For 9 crystals of space group Pnma, the mean nearest-neighbour distance, density and formation energy were calculated with PET-MAD-S 1.6, using UPET. The values are collected below. The mean atomic mass is not a calculated result. It follows directly from the formula.

| crystal | mean nearest-neighbour distance (Å) | density (g/cm³) | mean atomic mass (u) | formation energy (eV/atom) |
|---|---|---|---|---|
| CuPS | 2.14 | 4.056 | 42 | -0.332 |
| Nb2C | 2.18 | 7.757 | 66 | -0.618 |
| GeAs2S4 | 2.32 | 3.463 | 50 | -0.169 |
| SnAs2S4 | 2.38 | 3.935 | 57 | -0.233 |
| PbAs2S4 | 2.39 | 4.825 | 69 | -0.300 |
| YCuS2 | 2.39 | 4.426 | 54 | -1.570 |
| TaS | 2.52 | 11.117 | 107 | -0.910 |
| BaF2 | 2.63 | 5.418 | 58 | -4.206 |
| CsPbBr3 | 3.12 | 5.006 | 116 | -1.624 |

Sorting by formation energy roughly sorts by mean nearest-neighbour distance as well, but in the opposite direction. One case against the tendency: GeAs2S4 has a formation energy of -0.169 eV/atom and CuPS one of -0.332 eV/atom, but the mean nearest-neighbour distance of GeAs2S4 (2.32 Å) is larger than that of CuPS (2.14 Å).

The formation energy ranges from -4.206 eV/atom for BaF2 up to -0.169 eV/atom for GeAs2S4. The series GeAs2S4 -0.169 eV/atom, SnAs2S4 -0.233 eV/atom, PbAs2S4 -0.300 eV/atom differs in one element only, taken from successive rows of one group. The formation energy falls throughout. Taking only the 6 crystals that contain sulfur, the mean formation energy comes to -0.586 eV/atom, against -2.149 eV/atom for the remaining ones.